Listed are 11 crystals that contain lithium with their elastic constant C11 and Young's modulus, all calculated with PET-OMat-S as implemented in UPET 0.3.1.

| crystal | C11 (GPa) | Young's modulus (GPa) |
|---|---|---|
| Li2ScTaRh4 (R-3m) | 216.4 | 139 |
| Li6Si2B (P-62m) | 106.6 | 63 |
| LiAlCo4Se8 (F-43m) | 95.1 | 70 |
| LiFe3Co3Si3Ge (R3m) | 297.6 | 204 |
| LiGaS2 (R-3m) | 132.2 | 109 |
| LiCe2ZnIn2 (P-6m2) | 87.7 | 72 |
| LiAgSnSb2 (P-4m2) | 59.9 | 35 |
| Na5Li3 (Im-3m) | 10.5 | 9 |
| Li4Cr3NiO8 (R-3m) | 273.8 | 149 |
| Li8NbO6 (R-3) | 162.8 | 108 |
| Li3In (Fm-3m) | 33.0 | 36 |

Where the elastic constant C11 is higher, the Young's modulus is mostly higher too. Li6Si2B and LiCe2ZnIn2 go against this tendency: Li6Si2B has the higher elastic constant C11 (106.6 GPa against 87.7 GPa), yet its Young's modulus is lower (63 GPa against 72 GPa). The Young's modulus of LiFe3Co3Si3Ge, 204 GPa, is the highest Young's modulus listed, while that of Na5Li3, 9 GPa, is the lowest Young's modulus.